For 10 crystals that contain tellurium the table gives density, volume per atom and formation energy. The numbers were calculated with PBEsol, run in GPAW. The formula alone gives the mean atomic mass. It does not depend on the calculations.

```
crystal,structure,density (g/cm³),volume per atom (Å³),mean atomic mass (u),formation energy (eV/atom)
Zn2Be2Te3S,Cm,5.18,22.576,70,-0.4782
ZnHg3Te2Se2,Pm,7.49,29.942,135,-0.2432
Hg2PbTe2S,P3m1,7.27,34.088,149,-0.1176
Pb2TeSe,Imma,8.40,30.703,155,-0.4310
Sn5TeS4,I4/m,5.61,25.122,85,-0.3935
Ga2Tl2Te3Se,Pma2,7.39,28.372,126,-0.3724
GeSnTe2,C2/m,6.58,28.174,112,-0.1835
Hg3PbTe4,Pm-3m,9.57,28.619,165,-0.1165
Zn2Cd2TeS3,P3m1,5.04,23.841,72,-0.5558
Sn4Te3S5,Cm,5.40,26.078,85,-0.2934
```

- Looking at volume per atom, the range runs from 22.576 Å³ for Zn2Be2Te3S up to 34.088 Å³ for Hg2PbTe2S.
- Crystals with a larger volume per atom tend to have a higher mean atomic mass as well, though not in every case.
- Compare Hg2PbTe2S and Hg3PbTe4. The volume per atom of Hg2PbTe2S is larger (34.088 Å³ against 28.619 Å³), but its mean atomic mass is lower (149 u against 165 u).
- GeSnTe2 and Hg3PbTe4 match in volume per atom, 28.174 Å³ to 28.619 Å³, yet differ clearly in mean atomic mass, 112 u to 165 u.
- Averaged over the 3 crystals that contain lead, the volume per atom is 31.137 Å³, against 26.301 Å³ for the rest.